Calculated gap between filled and empty levels and maximum atomic spin moment for point defects in crystals that contain oxygen

The table lists 8 point defects in crystals that contain oxygen together with their gap between filled and empty levels and maximum atomic spin moment, as calculated with HSEsol in VASP 6.6.1. The crystal structures were relaxed beforehand with PBEsol.

\begin{tabular}{lrrrr}
\hline
crystal & crystal structure & defect & gap between filled and empty levels (eV) & max. spin moment of an atom (μB) \\
\hline
LaYO3 & P-3m1 & 16.7\% Ba & 0.0 & 0.15 \\
LuYO3 & P3m1 & Ba-doped, +1\% biaxial strain in the (0001) plane, cell of 30 atoms & 0.1 & 0.16 \\
SiO2 & P4\_2/mnm & Si vacancy, cell of 23 atoms & 0.0 & 0.48 \\
PaYO4 & I4\_1/amd & Pa vacancy, cell of 23 atoms & 0.0 & 0.54 \\
TaNbO5 & Pmc2\_1 & Ru-doped, cell of 28 atoms & 1.8 & 0.65 \\
La3Al3N2O6 & Cm & Al vacancy (4-fold site), cell of 27 atoms & 0.2 & 0.90 \\
BaSrNiMoO6 & F-43m & Co-doped, cell of 40 atoms & 1.8 & 1.72 \\
Ba3TiFe2O9 & P-3m1 & Ga-doped, cell of 30 atoms & 1.4 & 4.21 \\
\hline
\end{tabular}

As a rough rule here, the larger the gap between filled and empty levels, the larger the maximum atomic spin moment. A case that breaks the pattern is Ba-doped LuYO3 next to the Pa vacancy in PaYO4. Its gap between filled and empty levels is larger, 0.1 eV compared with 0.0 eV, and still its maximum atomic spin moment is smaller, 0.16 μB compared with 0.54 μB.